Listed below are 10 crystals that contain tin together with their Poisson's ratio, bulk modulus and density of states near the Fermi level. Each value comes from a calculation with PBE in SIESTA.

| crystal | structure | Poisson's ratio | bulk modulus (GPa) | DOS within 0.2 eV of the Fermi level (states/eV per atom) |
|---|---|---|---|---|
| SnO2 | fluorite | 0.355 | 182 | 0.0 |
| LiMgAuSn | F-43m | 0.380 | 67 | 0.2 |
| LiMgPdSn | F-43m | 0.284 | 75 | 0.3 |
| Pt3Sn | Cu3Au type | 0.362 | 192 | 0.3 |
| Mg3Sn | Cu3Au type | 0.264 | 45 | 0.4 |
| LiMgSn | half-Heusler | 0.305 | 31 | 0.5 |
| CdCu2Sn | P-6m2 | 0.417 | 73 | 0.5 |
| CuSnP2 | I-42d | 0.370 | 71 | 0.5 |
| Sc3GeSn | Pm-3m | 0.251 | 64 | 0.6 |
| La2MgAu2Sn | P3m1 | 0.373 | 55 | 1.0 |

At the upper end of the Poisson's ratio values is CdCu2Sn, with 0.417. At the lower end is Sc3GeSn, with 0.251. Knowing the bulk modulus of a crystal in this table says little about its Poisson's ratio.